### Crystals of space group R-3c: lattice parameter a and c/a ratio

Using the unnamed code with PBEsol, we calculated the lattice parameter a and c/a ratio of 6 crystals of space group R-3c. The table summarises these values.

```
crystal  a (Å)    c/a
LaNiO3    5.41  2.393
LaMnO3    5.50  2.398
LaGaO3    5.52  2.404
LaWN3     5.63  2.417
LaAlO3    5.35  2.437
TaAgO3    5.48  2.520
```

For the lattice parameter a, the two extremes are LaWN3, at 5.63 Å, and LaAlO3, at 5.35 Å. Knowing the lattice parameter a of a crystal here tells us little about its c/a ratio.